Calculated shear modulus and formation energy for crystals of space group Fmm2

The table lists the shear modulus and formation energy of 10 crystals of space group Fmm2, calculated with MACE-MPA-0 in MACE 0.3.16.

```
crystal	shear modulus (GPa)	formation energy (eV/atom)
Hf4TaNb2VN8	150.79	-1.42
Ta3Si4Ge2	107.31	-0.32
W3Si4Ge2	170.89	-0.21
AlGaIn2Sb2As2	22.32	-0.20
Pd7RhMo	70.67	-0.08
Nb2WMo2	85.47	-0.04
NiAu2Pd2Pt3	46.03	0.04
Ni3Au2Pd2Pt	47.71	0.09
SiSn3	12.93	0.18
Si2GePb2C3	34.71	0.60
```

Of the crystals listed, Si2GePb2C3 has the highest formation energy, at 0.60 eV/atom, and Hf4TaNb2VN8 the lowest, at -1.42 eV/atom. Where the formation energy is higher, the shear modulus is usually lower. Ni3Au2Pd2Pt has a higher formation energy than AlGaIn2Sb2As2 (0.09 eV/atom against -0.20 eV/atom). Its shear modulus, at 47.71 GPa, is nevertheless higher than the 22.32 GPa of AlGaIn2Sb2As2.